The table covers 13 crystals of space group F-43m that contain tin. Each row gives Young's modulus, elastic constant C44, mean nearest-neighbour distance and minimum optical phonon frequency as calculated with MACE-MPA-0, using MACE 0.3.16.

```json
[
  {"crystal": "SnSiO4", "Young's modulus (GPa)": 70.34, "C44 (GPa)": 41.38, "mean nearest-neighbour distance (Å)": 1.67, "min. optical phonon at Γ (cm⁻¹)": -132},
  {"crystal": "BaSnSO6", "Young's modulus (GPa)": 210.83, "C44 (GPa)": 97.24, "mean nearest-neighbour distance (Å)": 1.88, "min. optical phonon at Γ (cm⁻¹)": 114},
  {"crystal": "SiSn6O8", "Young's modulus (GPa)": 28.86, "C44 (GPa)": 17.76, "mean nearest-neighbour distance (Å)": 1.96, "min. optical phonon at Γ (cm⁻¹)": -47},
  {"crystal": "Mg4ZrSnO8", "Young's modulus (GPa)": 156.66, "C44 (GPa)": 78.90, "mean nearest-neighbour distance (Å)": 2.03, "min. optical phonon at Γ (cm⁻¹)": 134},
  {"crystal": "Ga4CdSnO8", "Young's modulus (GPa)": 58.10, "C44 (GPa)": 19.45, "mean nearest-neighbour distance (Å)": 2.07, "min. optical phonon at Γ (cm⁻¹)": 109},
  {"crystal": "KBaNbSnO6", "Young's modulus (GPa)": 219.63, "C44 (GPa)": 83.78, "mean nearest-neighbour distance (Å)": 2.21, "min. optical phonon at Γ (cm⁻¹)": 111},
  {"crystal": "CsKSnCl6", "Young's modulus (GPa)": 11.73, "C44 (GPa)": 5.29, "mean nearest-neighbour distance (Å)": 2.75, "min. optical phonon at Γ (cm⁻¹)": -28},
  {"crystal": "CoAg2Sn", "Young's modulus (GPa)": 45.22, "C44 (GPa)": 49.44, "mean nearest-neighbour distance (Å)": 2.80, "min. optical phonon at Γ (cm⁻¹)": 107},
  {"crystal": "LiMgPtSn", "Young's modulus (GPa)": 90.14, "C44 (GPa)": 59.79, "mean nearest-neighbour distance (Å)": 2.81, "min. optical phonon at Γ (cm⁻¹)": 113},
  {"crystal": "LiAgPtSn", "Young's modulus (GPa)": 49.89, "C44 (GPa)": 45.81, "mean nearest-neighbour distance (Å)": 2.82, "min. optical phonon at Γ (cm⁻¹)": 112},
  {"crystal": "LiMgAuSn", "Young's modulus (GPa)": 36.08, "C44 (GPa)": 36.35, "mean nearest-neighbour distance (Å)": 2.90, "min. optical phonon at Γ (cm⁻¹)": 96},
  {"crystal": "MgAg4Sn", "Young's modulus (GPa)": 49.79, "C44 (GPa)": 25.22, "mean nearest-neighbour distance (Å)": 2.95, "min. optical phonon at Γ (cm⁻¹)": -39},
  {"crystal": "MgAu4Sn", "Young's modulus (GPa)": 24.27, "C44 (GPa)": 15.14, "mean nearest-neighbour distance (Å)": 2.96, "min. optical phonon at Γ (cm⁻¹)": -48}
]
```

CsKSnCl6 has the lowest elastic constant C44, 5.29 GPa, and BaSnSO6 the highest, 97.24 GPa. Crystals with a higher elastic constant C44 mostly have a higher Young's modulus as well, though not without exception. Compare CoAg2Sn with Ga4CdSnO8. The elastic constant C44 is 49.44 GPa for CoAg2Sn and 19.45 GPa for Ga4CdSnO8. The Young's modulus is 45.22 GPa and 58.10 GPa. So CoAg2Sn has the higher elastic constant C44 and yet the lower Young's modulus. I list imaginary phonon frequencies as negative numbers here. Any negative entry therefore means that the structure is not stable in this form.